The table below lists the change in volume per atom and distance to the site's neighbours of 9 point defects in crystals that contain germanium, which I calculated with PBE in GPAW 26.7.0.

```
crystal   crystal structure                      defect  change in volume (%)  mean distance to neighbours (Å)
Ge5Sn3                 P3m1                    16.7% In                -0.084                           2.7225
Co4Si3Ge                 R3  Mn-doped, cell of 32 atoms                 0.546                           2.5779
Si6Ge5Sn                 Cm  As-doped, cell of 24 atoms                 0.574                           2.5329
LaCrGe3            P6_3/mmc                    16.7% Mn                -0.481                           2.4946
Si7Ge                 P-43m  Al-doped, cell of 64 atoms                 0.192                           2.4318
Si3Ge                  Fmm2                     8.33% P                -0.694                           2.3975
GeSeS                    Cc                    12.5% Ga                -2.012                           2.3863
Ge                  diamond                     1.85% N                -1.837                           2.1696
SiGe2                  Cmcm   B-doped, cell of 24 atoms                -3.693                           2.1417
```

No crystal in the table exceeds As-doped Si6Ge5Sn in change in volume per atom (0.574 %), and none falls below B-doped SiGe2 (-3.693 %). In general, a larger change in volume per atom goes with a larger distance to the site's neighbours in this set, with some exceptions. Not every crystal fits. Compared with Ge5Sn3 with 16.7% In, As-doped Si6Ge5Sn has a larger change in volume per atom (0.574 % versus -0.084 %) but a smaller distance to the site's neighbours (2.5329 Å versus 2.7225 Å).